The table lists the outward shift of the neighbours, defect formation energy and maximum shift of a host atom of 10 antimony vacancies, calculated with PET-MAD-S 1.6+D3(BJ) in UPET 0.3.1.

| crystal | crystal structure | defect | mean outward shift of neighbours (Å) | defect formation energy (eV) | max. shift of a host atom (Å) |
|---|---|---|---|---|---|
| Sb2TeSe2 | R-3m | Sb vacancy, cell of 34 atoms | 0.03 | 1.04 | 0.222 |
| Sb2Te2Se | Cm | Sb vacancy (site 6 of 6), cell of 29 atoms | 0.01 | 1.27 | 0.243 |
| BiSb3Te6 | Cm | Sb vacancy (site 3 of 3), cell of 29 atoms | -0.02 | 1.60 | 0.186 |
| BiSb3Te4Se2 | Pm | Sb vacancy (site 2 of 3), cell of 29 atoms | -0.01 | 1.61 | 0.222 |
| BiSb3Te5Se | R3m | Sb vacancy (site 2 of 3), cell of 29 atoms | 0.04 | 1.83 | 0.174 |
| In2SbAs | P-4m2 | Sb vacancy, cell of 31 atoms | -0.46 | 1.88 | 0.693 |
| Al2Ga2SbP3 | R3m | Sb vacancy, cell of 31 atoms | -0.25 | 2.02 | 0.498 |
| Sb4Se3S3 | Pm | Sb vacancy (next to 3 S and 3 Se), cell of 39 atoms | -0.35 | 2.47 | 1.880 |
| GaSb | zinc blende | Sb vacancy, cell of 31 atoms | -0.43 | 3.18 | 0.428 |
| GaAlSb2 | R3m | Sb vacancy (next to 1 Al and 3 Ga), cell of 27 atoms | -0.06 | 3.66 | 0.685 |

Values of the maximum shift of a host atom range from 0.174 Å for the Sb vacancy in BiSb3Te5Se to 1.880 Å for the Sb vacancy in Sb4Se3S3. A larger maximum shift of a host atom mostly goes with a smaller outward shift of the neighbours.

An exception is seen for the Sb vacancy in Sb2Te2Se and the Sb vacancy in BiSb3Te6: the Sb vacancy in Sb2Te2Se has the larger maximum shift of a host atom of the two (0.243 Å against 0.186 Å), yet its outward shift of the neighbours is larger (0.01 Å against -0.02 Å). For the Sb vacancy in In2SbAs (0.693 Å) and the Sb vacancy in GaAlSb2 (0.685 Å), the maximum shift of a host atom is nearly the same, whereas the outward shift of the neighbours is -0.46 Å for the former and -0.06 Å for the latter.

The defects are neutral, and their energies are given for atoms exchanged with the pure elements.